Calculations with r2SCAN in the unnamed code were carried out for 13 crystals of three elements. The table gives the resulting densities of states near the Fermi level. Prior to these calculations, all structures had been relaxed using PBE. The mean atomic mass is not a product of the calculations. It is fixed by the chemical formula.

| crystal | mean atomic mass (u) | DOS within 0.2 eV of the Fermi level (states/eV per atom) |
|---|---|---|
| SrCu4As2 (R-3m) | 70.24 | 0.19 |
| Ta2AsP (Imm2) | 116.95 | 0.13 |
| NiPdGe2 (Pmn2_1) | 77.59 | 0.31 |
| Pt8PI (P-4) | 171.85 | 0.40 |
| NaCu4Sb2 (R-3m) | 74.38 | 0.24 |
| ZnCuS2 (P3m1) | 48.26 | 0.50 |
| TaNb3P4 (Pm) | 72.95 | 0.63 |
| Hf2MoN3 (Immm) | 82.49 | 0.37 |
| HfV3Si4 (Pmm2) | 55.46 | 0.55 |
| RuBiO3 (R3c) | 71.61 | 0.64 |
| Zr3Ta2C5 (R-3m) | 69.56 | 0.27 |
| Ni2PdPt (Pmmm) | 104.72 | 1.16 |
| HfNbAl6 (C2/m) | 54.16 | 0.25 |

Ni2PdPt shows the highest density of states near the Fermi level, 1.16 states/eV per atom, whereas Ta2AsP shows the lowest, 0.13 states/eV per atom. No clear relation between the density of states near the Fermi level and the mean atomic mass is apparent in this table.